## C-axis phonon-limited hole mobility at 300 K and shear modulus in a set of crystals of space group P-4m2 that contain nitrogen

Calculations with PBEsol, run in Quantum ESPRESSO, provide the c-axis phonon-limited hole mobility at 300 K and shear modulus of the 8 crystals of space group P-4m2 that contain nitrogen listed below. For the mobility, the bands were fitted to HSE06 in VASP, and the electron–phonon couplings come from a GGA in Quantum ESPRESSO.

| crystal | c-axis phonon-limited hole mobility at 300 K (cm²/(V s)) | shear modulus (GPa) |
|---|---|---|
| GaAl3N4 | 23 | 115.57 |
| AlB3N4 | 45 | 249.79 |
| ScInN2 | 50 | 44.04 |
| YGaN2 | 59 | 32.80 |
| InBN2 | 82 | 114.45 |
| ScAlN2 | 95 | 58.60 |
| GaInN2 | 106 | 73.06 |
| B2PN | 190 | 214.33 |

The shear modulus ranges from 32.80 GPa for YGaN2 to 249.79 GPa for AlB3N4. The values of the c-axis phonon-limited hole mobility at 300 K and the shear modulus vary independently of each other in this table, as far as can be seen. For the 3 crystals that contain boron, the shear modulus averages 192.86 GPa. The other crystals have a mean value of 64.81 GPa.